### Calculated outward shift of the neighbours, maximum shift of a host atom and defect formation energy for point defects in crystals that contain tantalum

For 14 point defects in crystals that contain tantalum, the outward shift of the neighbours, maximum shift of a host atom and defect formation energy were calculated at the MACE-MPA-0 level using MACE. The results are collected in the following table.

| crystal | crystal structure | defect | mean outward shift of neighbours (Å) | max. shift of a host atom (Å) | defect formation energy (eV) |
|---|---|---|---|---|---|
| TaVBe2B2 | P-6m2 | Ta-on-Be antisite, cell of 24 atoms | 0.13 | 0.30 | 6.8 |
| Sr2TiTaO6 | P4/mmm | O vacancy (next to 2 Ti), cell of 29 atoms | 0.01 | 0.11 | 6.4 |
| KLiTa2O6 | Pmm2 | O vacancy (next to 2 Li and 2 Ta), cell of 29 atoms | 0.18 | 0.44 | 6.1 |
| TaWC2 | Pmm2 | Ta vacancy, cell of 31 atoms | 0.08 | 0.11 | 4.6 |
| Ta2NbVC4 | Pmm2 | Nb-on-C antisite (site 4 of 4), cell of 32 atoms | 0.22 | 0.66 | 4.6 |
| Ti3Ta3Al2C4 | P-3m1 | Ti vacancy (3-fold site), cell of 47 atoms | 0.04 | 0.04 | 4.5 |
| TaMoC2 | P-6m2 | Ta vacancy, cell of 35 atoms | 0.09 | 0.14 | 3.9 |
| K2TaNbO6 | P4/mmm | K vacancy, cell of 29 atoms | 0.02 | 0.11 | 3.5 |
| TaFeSb | I-4m2 | Ta-on-Fe antisite, −0.5% biaxial strain in the (001) plane, cell of 24 atoms | 0.15 | 0.20 | 3.5 |
| TaWN2 | Pmm2 | Ta vacancy (site 1 of 2), cell of 23 atoms | 0.04 | 0.07 | 1.5 |
| TaAl10Cu | R-3 | Al vacancy (next to 10 Al, 1 Cu and 1 Ta), cell of 35 atoms | -0.05 | 0.20 | 0.9 |
| TaNbP2 | Imm2 | Ta-on-Nb antisite, cell of 36 atoms | 0.00 | 0.01 | 0.2 |
| TaNbC2 | P-6m2 | Nb-on-Ta antisite, cell of 36 atoms | 0.02 | 0.02 | 0.1 |
| TaVC2 | P4/mmm | C vacancy (next to 4 Ta and 2 V), cell of 31 atoms | 0.08 | 0.15 | 0.0 |

The largest maximum shift of a host atom in the table belongs to the Nb-on-C antisite in Ta2NbVC4, with 0.66 Å. The smallest belongs to the Ta-on-Nb antisite in TaNbP2, with 0.01 Å. The outward shift of the neighbours and the maximum shift of a host atom tend to rise together: where the outward shift of the neighbours is larger, the maximum shift of a host atom is usually larger too. The trend does not hold for every pair. The Ti vacancy in Ti3Ta3Al2C4 has the larger outward shift of the neighbours (0.04 Å against -0.05 Å), yet its maximum shift of a host atom is smaller than that of the Al vacancy in TaAl10Cu (0.04 Å against 0.20 Å). Of the crystals in the table, 3 contain vanadium. Their mean maximum shift of a host atom is 0.37 Å, against 0.13 Å for the others.